The table below lists density, lattice parameter a and formation energy for 20 crystals of space group P3m1 that contain phosphorus, calculated with PBEsol in Quantum ESPRESSO 7.5. The average atomic mass column is taken from the chemical formula, not computed.

| crystal | density (g/cm³) | a (Å) | formation energy (eV/atom) | mean atomic mass (u) |
|---|---|---|---|---|
| AlIn2P2N | 4.559 | 3.8355 | -0.16 | 55.43 |
| Ga2InP3 | 4.411 | 3.9434 | -0.31 | 57.86 |
| Al2GaAsP2 | 3.410 | 3.9114 | -0.47 | 43.43 |
| AlSb2P2N | 4.587 | 3.7744 | 0.21 | 57.74 |
| AlGa2AsP2 | 3.993 | 3.9022 | -0.41 | 50.55 |
| Ga3SbPN | 5.312 | 3.7617 | -0.02 | 62.65 |
| Al2GaInP4 | 3.497 | 3.9201 | -0.41 | 45.30 |
| AlIn5As2P4 | 4.775 | 4.1452 | -0.23 | 72.90 |
| MgZn2AsP | 4.871 | 3.9632 | -0.34 | 52.19 |
| GaIn2BiP2 | 5.776 | 4.2583 | -0.10 | 95.05 |
| Al5InP2N4 | 3.680 | 3.1636 | -0.80 | 30.64 |
| AlGaIn2P4 | 4.113 | 3.9915 | -0.31 | 56.28 |
| Al3AsPN | 3.167 | 3.6561 | -0.49 | 33.47 |
| AlGa3As2P2 | 4.337 | 3.9177 | -0.39 | 55.99 |
| MgHg2AsP | 8.250 | 4.2143 | -0.01 | 106.28 |
| Ga6Sb3AsP2 | 5.176 | 4.1127 | -0.18 | 76.71 |
| GaBPN | 4.448 | 3.1795 | -0.49 | 31.38 |
| In3SbAsP | 5.416 | 4.3509 | -0.12 | 95.35 |
| Al3InAs2P2 | 3.709 | 3.9965 | -0.39 | 50.94 |
| Al2InBP4 | 3.262 | 3.7505 | -0.18 | 37.94 |

Sorting by mean atomic mass roughly sorts by lattice parameter a as well, with a higher mean atomic mass usually meaning a larger lattice parameter a. Ga3SbPN goes against this: its mean atomic mass is higher than that of Al3InAs2P2 (62.65 u against 50.94 u), yet its lattice parameter a is smaller (3.7617 Å against 3.9965 Å).